Below you find the minimum direct gaps for 7 crystals of space group P2_1 that contain oxygen. The numbers are calculated values. We used PBE in Quantum ESPRESSO 7.5. The column for mean atomic mass needs no calculation. The formula gives it directly.

\begin{tabular}{lrr}
\hline
crystal & minimum direct gap (eV) & mean atomic mass (u) \\
\hline
SiO2 & 5.5 & 20.0 \\
HfTiO4 & 2.6 & 48.4 \\
NbAlO4 & 2.7 & 30.6 \\
Hf2S3O & 1.7 & 78.2 \\
ScNbO4 & 2.8 & 33.6 \\
MgI2O6 & 3.5 & 41.6 \\
ScTaO4 & 3.2 & 48.3 \\
\hline
\end{tabular}

The largest minimum direct gap belongs to SiO2 (5.5 eV). The smallest minimum direct gap belongs to Hf2S3O (1.7 eV). Compare the minimum direct gap with the mean atomic mass. On the whole, a larger minimum direct gap comes with a lower mean atomic mass. Take MgI2O6 and NbAlO4. The minimum direct gap of MgI2O6 is larger, 3.5 eV against 2.7 eV. But its mean atomic mass is higher, 41.6 u against 30.6 u.